10 crystals that contain tantalum listed. Their formation energies were calculated with PBEsol, run in VASP. The mean atomic mass column comes from the formula, not from the calculations.

```
crystal            mean atomic mass (u)  formation energy (eV/atom)
Ta3Pt3SiGe2 (P-6)                144.60                      -0.531
Ta3B2 (P4/mbm)                   112.89                      -0.714
TaNbGe4 (P2)                      94.06                      -0.380
HfTa2Nb2C5 (P1)                   78.63                      -0.750
TaNbCN (Pm)                       74.97                      -0.831
TaWO4 (P-42_1m)                   71.46                      -2.330
NaTaO3 (Cmcm)                     50.39                      -2.727
TaAlGe2O6 (Fm-3m)                 44.92                      -2.034
TaNb3O10 (P1)                     44.26                      -2.800
Mg4Ta2O9 (P3c1)                   40.21                      -2.907
```

Most crystals here follow one pattern. The higher the mean atomic mass, the higher the formation energy. A few break it. Ta3Pt3SiGe2 and TaNbGe4 go against this. Mean atomic mass: 144.60 u for Ta3Pt3SiGe2, 94.06 u for TaNbGe4. Formation energy: -0.531 eV/atom for Ta3Pt3SiGe2, -0.380 eV/atom for TaNbGe4. So Ta3Pt3SiGe2 has the higher mean atomic mass but the lower formation energy.